The table lists density and mean nearest-neighbour distance for 8 crystals of two elements. All values were calculated with BLYP in SIESTA 5.4.2.

\begin{tabular}{lrrr}
\hline
crystal & structure & density (g/cm³) & mean nearest-neighbour distance (Å) \\
\hline
Si3N4 & P6\_3/m & 3.035 & 1.76 \\
Cu2O & Pn-3m & 5.721 & 1.89 \\
GaN & zinc blende & 5.652 & 2.00 \\
HfO2 & P2\_1/c & 9.597 & 2.10 \\
NiSi & P6\_3/mmc & 4.440 & 2.30 \\
PbF2 & fluorite & 7.212 & 2.64 \\
Ta3Ga & Pm-3n & 14.063 & 2.70 \\
Hf2Rh & I4/mcm & 12.530 & 2.81 \\
\hline
\end{tabular}

At 2.81 Å, Hf2Rh has the largest mean nearest-neighbour distance in the table. At the other end stands Si3N4, with 1.76 Å. The table shows a tendency. As the density grows, the mean nearest-neighbour distance mostly grows as well. One exception is Cu2O. Its density of 5.721 g/cm³ exceeds the 4.440 g/cm³ of NiSi. Its mean nearest-neighbour distance, 1.89 Å, is nevertheless smaller than the 2.30 Å of NiSi.